Let us work through a set of 16 crystals of space group P3m1. Their density of states near the Fermi level and density were calculated with the unnamed plane-wave code at the r2SCAN level and are listed below.

| crystal | DOS within 0.2 eV of the Fermi level (states/eV per atom) | density (g/cm³) |
|---|---|---|
| WGeC2 | 0.2 | 9.31 |
| Ta3NbN2 | 0.4 | 13.68 |
| AlCuIr | 0.4 | 11.58 |
| TiNbMo2N4 | 0.4 | 7.98 |
| Ga2SbAsN2 | 0.1 | 5.85 |
| Zr2MoC2N | 0.3 | 7.37 |
| HfCrCN | 0.4 | 10.46 |
| AlGa3As3N | 0.1 | 4.97 |
| AlAg | 0.2 | 6.76 |
| AlInSbP | 0.0 | 4.48 |
| Ta2NbVN4 | 0.3 | 9.41 |
| VSi3C4 | 0.2 | 3.57 |
| In2CuAg | 0.3 | 8.42 |
| In2CO | 0.2 | 6.49 |
| TiGa2Ag | 0.8 | 7.22 |
| AlWCO | 0.4 | 8.52 |

There is a clear tendency here: where the density is higher, the density of states near the Fermi level is usually higher too. A departure from this is found for Ta2NbVN4 and TiGa2Ag. Although the density of Ta2NbVN4 is higher (9.41 g/cm³ versus 7.22 g/cm³), its density of states near the Fermi level is lower (0.3 states/eV per atom versus 0.8 states/eV per atom). The highest density in the table belongs to Ta3NbN2 (13.68 g/cm³). The lowest belongs to VSi3C4 (3.57 g/cm³). If we pick out the 3 crystals that contain niobium, their mean density is 10.36 g/cm³, compared with 7.31 g/cm³ for the remaining ones. These calculations say nothing about whether each crystal can be made, and a few exist only on paper.